Point defects in crystals that contain silicon: distance to the site's neighbours and change in volume per atom

We consider here 10 point defects in crystals that contain silicon, whose distance to the site's neighbours and change in volume per atom were computed with PET-MAD-S 1.6 in UPET 0.3.1 and are listed in the table that follows.

| crystal | crystal structure | defect | mean distance to neighbours (Å) | change in volume (%) |
|---|---|---|---|---|
| MgSi2B2 | Pnnm | 12.5% N | 1.561 | -5.022 |
| Si5SnC6 | R3 | 20% In | 2.175 | 8.907 |
| Si2GeSn | Pmm2 | 12.5% B, +1.5% biaxial strain in the (001) plane | 2.205 | -2.524 |
| Si3Sn5 | P-43m | B-doped, cell of 32 atoms | 2.336 | -2.589 |
| Si4Ge7Sn | P3m1 | As-doped, cell of 36 atoms | 2.522 | 0.862 |
| Y5Si3 | P6_3/mcm | Pb-doped, cell of 32 atoms | 3.296 | 1.520 |
| Si | P6_3/mmc | Bi-doped, cell of 36 atoms | 2.623 | 1.998 |
| Si15Ge | Cm | P-doped, cell of 48 atoms | 2.393 | -0.393 |
| SiSn | R-3m | 25% Al | 2.618 | -5.593 |
| Si7C | R3m | Al-doped, cell of 32 atoms | 2.370 | 4.857 |

As far as these crystals are concerned, the distance to the site's neighbours and the change in volume per atom seem to vary independently. With distances to the site's neighbours of 2.175 Å and 2.205 Å, Si5SnC6 with 20% In and Si2GeSn with 12.5% B are hardly distinguishable in this respect, yet the change in volume per atom is 8.907 % for the one and -2.524 % for the other. Of the crystals in the table, Si5SnC6 with 20% In has the largest change in volume per atom, at 8.907 %, and SiSn with 25% Al the smallest, at -5.593 %.